The table lists effective hole mass, refractive index and Young's modulus for 11 crystals of four elements. All values were calculated with PBEsol in VASP.

```
crystal,hole mass (mₑ),long-wavelength refractive index,Young's modulus (GPa)
Hf2GeSnO8 (Cmmm),1.721,2.1,273.68
Al2Au2SeS3 (C2),0.631,2.8,50.76
TiGeN2O (Cc),1.845,2.2,98.58
Sc2GaInO6 (P-3m1),0.676,2.2,121.81
MgZn2BeTe4 (P3m1),0.319,2.8,54.46
ZrSi2GeO8 (P-1),1.607,2.1,350.13
ScAlIn2N4 (Cm),0.665,2.9,291.66
ScAlIn2N4 (P2/m),0.450,2.9,295.89
MgZnCdS3 (C222_1),0.458,2.3,58.12
YAlGaN3 (P2_1),1.347,2.4,175.57
CaZr2PbO6 (Amm2),0.687,2.3,153.80
```

The effective hole mass spans from 0.319 mₑ for MgZn2BeTe4 to 1.845 mₑ for TiGeN2O. The refractive index and the effective hole mass tend to move in opposite directions. Crystals with a higher refractive index mostly have a smaller effective hole mass. Not every pair fits. For TiGeN2O, the refractive index is 2.2, higher than the 2.1 of ZrSi2GeO8. Its effective hole mass of 1.845 mₑ is larger than the 1.607 mₑ of ZrSi2GeO8.